### Calculated defect formation energy and maximum shift of a host atom of point defects in crystals that contain iron

I ran PET-OMat-S calculations in UPET for 7 point defects in crystals that contain iron. The table gives the resulting defect formation energy and maximum shift of a host atom for each of them.

```
crystal	crystal structure	defect	defect formation energy (eV)	max. shift of a host atom (Å)
Zr2Fe	I4/mcm	Fe interstitial, cell of 25 atoms	0.86	0.27
FeS2	Pnnm	Fe interstitial, cell of 25 atoms	2.07	0.23
LiFeAs	P4/nmm	Fe vacancy, cell of 23 atoms	0.72	0.16
FeCoNiPt	P4/mmm	Ni-on-Pt antisite, cell of 32 atoms	0.18	0.06
Fe8CN	Fm-3m	N vacancy, cell of 39 atoms	1.12	0.05
Fe2Co3Cu3	P4mm	Fe-on-Cu antisite (next to 2 Co, 6 Cu and 4 Fe), cell of 32 atoms	0.00	0.03
Fe6PdPt	P4/mmm	Pt-on-Pd antisite, cell of 32 atoms	-0.59	0.02
```

The largest maximum shift of a host atom in the table belongs to the Fe interstitial in Zr2Fe (0.27 Å), the smallest to the Pt-on-Pd antisite in Fe6PdPt (0.02 Å). Crystals with a larger maximum shift of a host atom mostly have a higher defect formation energy as well. Among the exceptions I count the Fe vacancy in LiFeAs and the N vacancy in Fe8CN. Here the crystal with the larger maximum shift of a host atom, the Fe vacancy in LiFeAs (0.16 Å against 0.05 Å), has the lower defect formation energy (0.72 eV against 1.12 eV). I treat the defects as neutral and take the pure elements as the source and sink for exchanged atoms.